Computed shear modulus and volume per atom of crystals that contain aluminium

This entry collects the shear modulus and volume per atom of 7 crystals that contain aluminium. All values come from PET-OMAD-S calculations run in UPET.

| crystal | shear modulus (GPa) | volume per atom (Å³) |
|---|---|---|
| Al3GaSbAs3 (Cm) | 34.14 | 24.24 |
| Nb3Al3N8 (R-3m) | 76.43 | 10.78 |
| Al3PN2 (Cmc2_1) | 88.87 | 13.00 |
| BaAl2Ga2 (Cmm2) | 26.66 | 22.25 |
| Al6Sb5As (Pm) | 29.42 | 28.01 |
| AlIn2Ni3 (P-3m1) | 38.78 | 13.92 |
| Al8Bi2Sb3As3 (Fmm2) | 27.98 | 27.26 |

There is a broad tendency for the shear modulus to move opposite to the volume per atom, so that a larger volume per atom mostly comes with a lower shear modulus. Not every pair follows it, however. For Al6Sb5As the volume per atom is 28.01 Å³ and for BaAl2Ga2 it is 22.25 Å³, so Al6Sb5As has the larger volume per atom, but its shear modulus of 29.42 GPa is higher than the 26.66 GPa found for BaAl2Ga2. A mean shear modulus of 30.51 GPa is found for the 3 crystals that contain antimony, compared with 57.69 GPa for all other entries.